# Band gap and elastic constant C11 for a set of crystals that contain fluorine

Below are 8 crystals that contain fluorine with their band gap and elastic constant C11. Each value was calculated in the unnamed code with PBEsol.

| crystal | band gap (eV) | C11 (GPa) |
|---|---|---|
| MnZnF6 (Fm-3m) | 1.51 | 197.13 |
| MgMnF6 (Fm-3m) | 1.99 | 194.65 |
| CaMnF6 (Fm-3m) | 2.39 | 158.70 |
| Sr2Cu2SeSF2 (P4mm) | 1.46 | 139.08 |
| SrMnF6 (Fm-3m) | 2.47 | 137.31 |
| BaMnF6 (Fm-3m) | 2.52 | 114.36 |
| BaSrMn2F12 (R-3m) | 2.28 | 82.61 |
| AsH4F (P6_3mc) | 5.00 | 2.01 |

Among these crystals, the elastic constant C11 of MnZnF6 is highest, at 197.13 GPa. The elastic constant C11 of AsH4F is lowest, at 2.01 GPa. Crystals with a higher elastic constant C11 mostly have a smaller band gap. There are exceptions. The trend does not hold for MgMnF6 and Sr2Cu2SeSF2. Elastic constant C11: 194.65 GPa for MgMnF6, 139.08 GPa for Sr2Cu2SeSF2. Band gap: 1.99 eV for MgMnF6, 1.46 eV for Sr2Cu2SeSF2. So MgMnF6 has the higher elastic constant C11, but its band gap is larger. The elastic constant C11 decreases step by step down the group: MgMnF6 194.65 GPa, CaMnF6 158.70 GPa, SrMnF6 137.31 GPa, BaMnF6 114.36 GPa.

With PBEsol, calculated band gaps tend to be smaller than measured gaps.